Data: band gap and mean nearest-neighbour distance of 8 sheets that contain tellurium, each value calculated in VASP with PBEsol.

| crystal | band gap (eV) | mean nearest-neighbour distance (Å) |
|---|---|---|
| Zr2TeSe3 | 0.000 | 2.701 |
| Pt3Te2Se2S2 | 0.776 | 2.461 |
| HfTaTe2Se2 | 0.000 | 2.668 |
| NbVTe4 | 0.000 | 2.716 |
| ZrTiPTe2 | 0.000 | 2.637 |
| TiPt2Te2Se4 | 0.239 | 2.526 |
| Pt4TeSe4S3 | 1.313 | 2.446 |
| Pt3Te3SeS2 | 0.478 | 2.485 |

The 3 crystals that contain sulfur have a mean band gap of 0.856 eV. The others have a mean of 0.048 eV. A larger mean nearest-neighbour distance generally goes with a smaller band gap.